Let us work through a set of 12 crystals of two elements. Their formation energy and mean nearest-neighbour distance were calculated with UPET at the PET-OMat-S level and are listed below.

| crystal | structure | formation energy (eV/atom) | mean nearest-neighbour distance (Å) |
|---|---|---|---|
| Ce2Zn17 | R-3m | −0.2366 | 2.66 |
| Li2Bi | cubic Laves | −0.2002 | 2.99 |
| Mn3Ge | Cu3Au type | −0.1382 | 2.59 |
| MgH2 | Pnma | −0.1081 | 2.00 |
| NiSi | P6_3/mmc | −0.0397 | 2.23 |
| TiMo | Cmme | −0.0220 | 2.68 |
| Mg5Zn | P2/m | −0.0126 | 2.95 |
| FePd | P3m1 | 0.0068 | 2.58 |
| HgP4 | P4_12_12 | 0.0928 | 2.31 |
| GeN2 | Pa-3 | 0.2102 | 1.65 |
| AlIn | CsCl type | 0.2361 | 3.09 |
| Co2Cu | I4/mcm | 0.4062 | 2.24 |

If we sort by formation energy, Co2Cu comes out on top with 0.4062 eV/atom and Ce2Zn17 ends up last with −0.2366 eV/atom. The mean nearest-neighbour distance and the formation energy do not seem to follow each other here in any clear way. A useful pair to look at is NiSi and Co2Cu. With a mean nearest-neighbour distance of 2.23 Å and 2.24 Å they are close, yet the formation energy is −0.0397 eV/atom for NiSi and 0.4062 eV/atom for Co2Cu.